Minimum optical phonon frequency, formation energy, maximum zone-centre phonon frequency without LO shift and mean nearest-neighbour distance for a set of crystals of space group I-4 that contain selenium

The minimum optical phonon frequency, formation energy, maximum zone-centre phonon frequency without LO shift and mean nearest-neighbour distance in the following table were computed in VASP 6.6.1 with PBEsol, for 9 crystals of space group I-4 that contain selenium.

```
crystal      min. optical phonon at Γ (cm⁻¹)  formation energy (eV/atom)  max. phonon at Γ, no LO shift (cm⁻¹)  mean nearest-neighbour distance (Å)
BPSe4                                  70.52                      −0.077                                603.62                                2.086
MoSnSe4                                16.97                      −0.156                                319.54                                2.402
InCdAgSiSe4                            14.91                      −0.194                                227.97                                2.622
Zn5Te4Se                               63.50                      −0.446                                205.86                                2.540
LiZnPSe4                               46.67                      −0.480                                425.46                                2.299
LiSiBSe4                               73.24                      −0.495                                591.72                                2.167
MgAlGaSe4                              76.85                      −0.853                                363.66                                2.431
Li2AlGaSe4                             69.26                      −0.971                                357.00                                2.432
CaAl2Se4                               77.28                      −1.142                                384.16                                2.471
```

- The mean nearest-neighbour distance ranges from 2.086 Å for BPSe4 to 2.622 Å for InCdAgSiSe4.
- As a rule, a larger mean nearest-neighbour distance goes with a lower maximum zone-centre phonon frequency without LO shift in this table, with some exceptions.
- This does not hold for CaAl2Se4 and MoSnSe4. Although CaAl2Se4 has a larger mean nearest-neighbour distance, 2.471 Å against 2.402 Å, its maximum zone-centre phonon frequency without LO shift of 384.16 cm⁻¹ is higher than the 319.54 cm⁻¹ of MoSnSe4.